Here are the ionisation energy, mean nearest-neighbour distance and band gap for 8 films with (110) faces that contain phosphorus. All values were calculated with r2SCAN, using the unnamed code.

| crystal | crystal structure | film | ionisation energy (eV) | mean nearest-neighbour distance (Å) | band gap (eV) |
|---|---|---|---|---|---|
| Li5Zn7Ag2P7(110) | – | 14 Å, Ag at the surface | 4.670 | 2.454 | 1.027 |
| Sr2ZnAsP(110) | Cmc2_1 | 12.2 Å | 2.733 | 2.632 | 1.018 |
| GaInP2(110) | Pmn2_1 | 3.6 Å | 4.847 | 2.319 | 0.485 |
| In2AsP(110) | – | 8 Å, As at the surface | 5.246 | 2.556 | 1.469 |
| Li5Zn7In2P7(110) | – | 14 Å, In at the surface | 4.113 | 2.481 | 1.010 |
| GaP(110) | zinc blende | 3.8 Å | 5.832 | 2.278 | 2.175 |
| Ba4P2O(110) | Cmce | 13.0 Å | 2.424 | 2.816 | 1.194 |
| Be5Sn5Sb4P6(110) | – | 10 Å, Sb at the surface | 4.772 | 2.282 | 0.600 |

The band gap does not follow the ionisation energy in any obvious pattern here. Of all the crystals here, GaP(110) has the largest band gap (2.175 eV), while GaInP2(110) has the smallest (0.485 eV).